## Results for crystals that contain palladium: elastic constant C33, elastic constant C11 and elastic constant C44

For 13 crystals that contain palladium we calculated the elastic constant C33, elastic constant C11 and elastic constant C44 with PET-OMat-S in UPET 0.3.1, and the results are in the table below.

| crystal | C33 (GPa) | C11 (GPa) | C44 (GPa) |
|---|---|---|---|
| CoPdB2 (I-4m2) | 257.01 | 343 | 94.58 |
| Ni2PdPt (R3m) | 320.75 | 328 | 68.60 |
| Co2Ni2Pd (R-3m) | 334.87 | 324 | 76.13 |
| NiPd2PtSi2 (P3m1) | 140.78 | 263 | 61.96 |
| AgPdPt4Sn2 (R3m) | 219.85 | 209 | 6.41 |
| Hf2CoPd3Si4 (P-4m2) | 283.84 | 207 | 68.80 |
| Cu5Pd4Sn3 (P3m1) | 194.41 | 178 | 13.12 |
| LaPd2Si3 (P6/mmm) | 212.22 | 154 | 32.39 |
| Zn4CdAu2Pd (R-3m) | 137.40 | 145 | 11.98 |
| InAuPd2 (P3m1) | 197.82 | 124 | 38.32 |
| V3Pd3Pt2Ge2 (P3m1) | 184.61 | 111 | 41.54 |
| InPd2BiSb2 (R3m) | 94.48 | 98 | 16.44 |
| Au5Pd3Sn8 (P-3m1) | 124.67 | 88 | 28.08 |

There is a rough trend that the elastic constant C33 is higher where the elastic constant C11 is higher. NiPd2PtSi2 and LaPd2Si3 go the other way. Although the elastic constant C11 of NiPd2PtSi2 (263 GPa) is higher than that of LaPd2Si3 (154 GPa), the elastic constant C33 of NiPd2PtSi2 (140.78 GPa) is lower than that of LaPd2Si3 (212.22 GPa).

The 3 crystals that contain nickel have a mean elastic constant C11 of 305 GPa, the others one of 166 GPa. Of all crystals in the table, CoPdB2 has the highest elastic constant C11 (343 GPa) and Au5Pd3Sn8 the lowest elastic constant C11 (88 GPa).